## Density of states near the Fermi level, lattice parameter c and lattice parameter b of crystals of space group F222 that contain silicon

Here we look at 6 crystals of space group F222 that contain silicon. Their density of states near the Fermi level, lattice parameter c and lattice parameter b, given in the table, come from calculations with optB86b-vdW carried out in VASP.

```
crystal  DOS within 0.2 eV of the Fermi level (states/eV per atom)  c (Å)   b (Å)
HfTaSi4                                                        0.2  8.773  8.4732
TiTaSi4                                                        0.3  8.619  8.3143
ZrHfSi4                                                        0.3  8.931  8.6486
TiWSi4                                                         0.3  8.546  8.2910
HfTiSi4                                                        0.3  8.734  8.4577
ZrTiSi4                                                        0.4  8.788  8.4901
```

If we sort the crystals by lattice parameter b, they stand in exactly the same order as when we sort them by lattice parameter c, without a single exception. For the 3 crystals that contain hafnium, the lattice parameter c averages 8.813 Å, whereas the remaining crystals have a mean of 8.651 Å.